**Crystals of space group I-4m2: calculated volume per atom and density**

In the table that follows, each of 12 crystals of space group I-4m2 is listed with its volume per atom and density, as calculated in SevenNet with SevenNet-0.

| crystal | volume per atom (Å³) | density (g/cm³) |
|---|---|---|
| LiTaNbInN4 | 11.00 | 8.52 |
| La2Ga5In5Ni | 23.79 | 6.76 |
| Ge2Sn | 27.87 | 5.24 |
| In3Sb2P | 32.97 | 5.20 |
| Ga3Sb2P | 26.42 | 5.07 |
| AlIn2Sb3 | 34.39 | 5.00 |
| GaSi | 17.35 | 4.68 |
| LaYP2O8 | 13.20 | 4.38 |
| Al3Sb2P | 26.47 | 3.72 |
| CsRbSnBr2Cl4 | 35.02 | 3.37 |
| CsKNClO8 | 17.03 | 2.84 |
| Mg4CdS5 | 23.71 | 2.59 |

Of all the crystals in the table, LiTaNbInN4 has the highest density, 8.52 g/cm³, and Mg4CdS5 the lowest, 2.59 g/cm³. The volume per atom does not follow the density in any obvious way here. To find a density, we divide the mean atomic mass by the volume per atom. If the mass is given in u and the volume in Å³, the result must be multiplied by 1.6605 to obtain g/cm³.